The table lists the elastic constant C33, density, maximum zone-centre phonon frequency without LO shift and minimum optical phonon frequency of 16 crystals that contain nitrogen, calculated with PET-OMat-S in UPET 0.3.1.

```
crystal     structure  C33 (GPa)  density (g/cm³)  max. phonon at Γ, no LO shift (cm⁻¹)  min. optical phonon at Γ (cm⁻¹)
Hf2RuN3        I4/mmm        453           12.308                                728.97                               63
TaNbN2         P4/mmm        571           11.471                                431.84                             -288
YGaN2          P4/mmm        281            6.030                                529.88                             -247
KCrCuN2         P-4m2        113            3.931                                515.91                               76
TaRuN2       P6_3/mmc        764           12.410                                650.89                               91
Zr2Hf3CN4         R3m        398           10.839                                606.66                               78
LiTaNCl         P-6m2        110            7.329                                573.18                               16
ZrNb4N5          R-3m        312            7.861                                509.37                               86
Hf2NbCN2         P3m1        396           11.584                                628.19                               93
YAlN2          P4/mmm        341            4.889                                609.01                             -289
YInN2          P4/mmm        265            6.856                                454.18                              116
TiNbV2N4         P3m1        506            5.532                                695.47                              128
YIn7N8         P4/mmm        251            7.825                                521.99                               58
AlGa6P4N3         R3m        222            4.332                                677.68                               47
ZrTi2Nb2N5        R3m        386            6.884                                547.79                               99
RbScCuN2        P-4m2         75            3.868                                553.11                               48
```

Of the crystals listed, TaRuN2 has the highest elastic constant C33 (764 GPa) and RbScCuN2 the lowest (75 GPa). Crystals with a higher elastic constant C33 tend to have a higher density.

An exception is TiNbV2N4: its elastic constant C33 is higher than that of ZrNb4N5 (506 GPa against 312 GPa), yet its density is lower (5.532 g/cm³ against 7.861 g/cm³). Crystals that contain tantalum (3 in the table) average 482 GPa in elastic constant C33, against 308 GPa for the others. Values of elastic constant C33 along a group: YAlN2 341 GPa, YGaN2 281 GPa, YInN2 265 GPa. Each step down the group reduces the elastic constant C33. Phonon frequencies below zero in the table represent imaginary modes. Any such mode shows that the structure in this form is not stable.